Below are calculated values of elastic constant C44, elastic constant C33 and maximum zone-centre phonon frequency without LO shift for 10 crystals of three elements. All calculations used SevenNet-l3i5+D3(BJ) in SevenNet.

```
crystal           C44 (GPa)  C33 (GPa)  max. phonon at Γ, no LO shift (cm⁻¹)
HfSi5C6 (P3m1)        33.81     428.59                                   878
GdScF6 (P-3m1)        26.94     314.15                                   584
Ga3SbO6 (R3)          55.59     221.93                                   658
LaLuO3 (P3m1)         64.20     150.14                                   517
Mg7Se2S5 (I-4m2)      23.25      70.32                                   398
HfSeS (P3m1)          14.80      53.97                                   319
Hf4SeS7 (P3m1)        12.27      47.10                                   353
Zr2SeS3 (P3m1)        10.53      45.92                                   363
GaInSe2 (P6_3mc)       6.88      41.97                                   258
ZnI2O6 (P3)           22.46      38.32                                   742
```

The elastic constant C44 and the elastic constant C33 tend to rise together. Where the elastic constant C44 is higher, the elastic constant C33 is mostly higher. Compare LaLuO3 and HfSi5C6. The elastic constant C44 is 64.20 GPa for LaLuO3 and 33.81 GPa for HfSi5C6, and the elastic constant C33 is 150.14 GPa for LaLuO3 and 428.59 GPa for HfSi5C6. The crystal with the higher elastic constant C44 thus has the lower elastic constant C33, against the tendency. Another deviation occurs between ZnI2O6 and Hf4SeS7. The elastic constant C44 is higher for ZnI2O6 (22.46 GPa) than for Hf4SeS7 (12.27 GPa), whereas the elastic constant C33 is lower for ZnI2O6 (38.32 GPa) than for Hf4SeS7 (47.10 GPa). Averaged over the 3 crystals that contain oxygen, the elastic constant C44 is 47.42 GPa. Over the remaining crystals it is 18.35 GPa.